Effective hole mass, formation energy and effective electron mass for a set of crystals of space group Cm

Below you will find 17 crystals of space group Cm with their effective hole mass, formation energy and effective electron mass, all of them computed with LDA in VASP.

```
crystal        hole mass (mₑ)  formation energy (eV/atom)  electron mass (mₑ)
Al2In3BAs6               0.09                       -0.13               0.049
AlGa6InAs6P2             0.12                       -0.33               0.052
Zn2HgSeS2                0.19                       -0.61               0.081
Zn7Te5SeS                0.20                       -0.47               0.095
AlIn3N4                  0.23                       -0.52               0.085
Zn5CdTeSe3S2             0.25                       -0.63               0.105
Sr2ZrHfS5O               0.35                       -2.20               0.325
Mg2HgSeS2                0.43                       -1.01               0.178
Ge3C5                    0.48                        0.76               0.457
GeC7                     0.57                        0.72               0.407
MgZnCdO3                 0.58                       -1.97               0.180
Sc3AlGaIn3N8             0.60                       -1.05               0.443
YAlGaN3                  1.20                       -1.43               0.610
ZrSiN2O                  1.44                       -2.03               1.047
LaYSc2O6                 1.79                       -3.85               1.335
ZrHfIn4Si2O14            2.54                       -2.71               0.424
Sc3InO6                  2.67                       -3.37               0.738
```

Of all the crystals here, Ge3C5 has the highest formation energy (0.76 eV/atom), while LaYSc2O6 has the lowest (-3.85 eV/atom). The effective hole mass and the formation energy mostly move in opposite directions here: when the effective hole mass is larger, the formation energy tends to be lower. Compare Ge3C5 and Zn2HgSeS2: the effective hole mass is larger for Ge3C5 (0.48 mₑ, against 0.19 mₑ), but the formation energy is higher (0.76 eV/atom, against -0.61 eV/atom).